**Point defects in crystals that contain selenium: calculated maximum shift of a host atom, defect formation energy and outward shift of the neighbours**

For 7 point defects in crystals that contain selenium, we calculated the maximum shift of a host atom, defect formation energy and outward shift of the neighbours with PET-OMAD-S+D3(BJ), using UPET. The results are collected in the table below.

```
crystal	crystal structure	defect	max. shift of a host atom (Å)	defect formation energy (eV)	mean outward shift of neighbours (Å)
W2Mo2TeSe7	P3m1	Se vacancy (site 5 of 7), cell of 35 atoms	0.051	3.50	-0.034
W3MoSe6S2	P3m1	Se vacancy (site 3 of 6), cell of 35 atoms	0.068	3.25	-0.056
Mo4Se3S5	P3m1	S vacancy (site 5 of 5), cell of 35 atoms	0.102	3.48	0.033
MoTeSe	P-6m2	Mo vacancy (next to 6 Te), cell of 23 atoms	0.150	2.54	-0.103
WMoSe4	P-3m1	Se-on-Mo antisite, cell of 36 atoms	0.167	4.55	0.114
ZrPtSn2Se4S4	–	Sn-on-Se antisite (next to 1 Pt and 2 Sn), sheet, cell of 36 atoms	0.462	1.08	0.054
Mg4TeSe3	R3m	Se vacancy (site 1 of 3), −3% biaxial strain in the (0001) plane, cell of 31 atoms	0.533	3.96	-0.272
```

No systematic connection between the maximum shift of a host atom and the defect formation energy is apparent in these results. Taking only the 3 crystals that contain tungsten, the mean maximum shift of a host atom comes to 0.095 Å. Over all other entries it is 0.312 Å. Among these crystals, the Se vacancy in Mg4TeSe3 has the largest maximum shift of a host atom, 0.533 Å, and the Se vacancy in W2Mo2TeSe7 the smallest, 0.051 Å. The energies of the defects, which are neutral, are calculated for exchange of atoms with the pure elements.